Calculated effective hole masses for crystals of space group P3m1

Calculated data: effective hole masses of 9 crystals of space group P3m1. Method: WC. Program: GPAW. Before these calculations, all structures had been relaxed with r2SCAN. The column for mean atomic mass is not computed. It is taken from the chemical formula.

| crystal | hole mass (mₑ) | mean atomic mass (u) |
|---|---|---|
| Cd2Pb2Te3Se | 0.94 | 138 |
| GaIn5P6 | 0.13 | 69 |
| Ga3In3AsP5 | 0.13 | 65 |
| HfSiC2 | 0.84 | 58 |
| Ga3InP4 | 0.25 | 56 |
| MgZn2SeS2 | 0.35 | 50 |
| Zn2BeSeS2 | 0.35 | 47 |
| GaB2SbP2 | 0.23 | 46 |
| AlB2SbP2 | 0.28 | 39 |

Split the table by whether the crystals contain phosphorus. The 5 that do have a mean effective hole mass of 0.20 mₑ. The others average 0.62 mₑ. In this table, mean atomic mass and effective hole mass show no clear relation.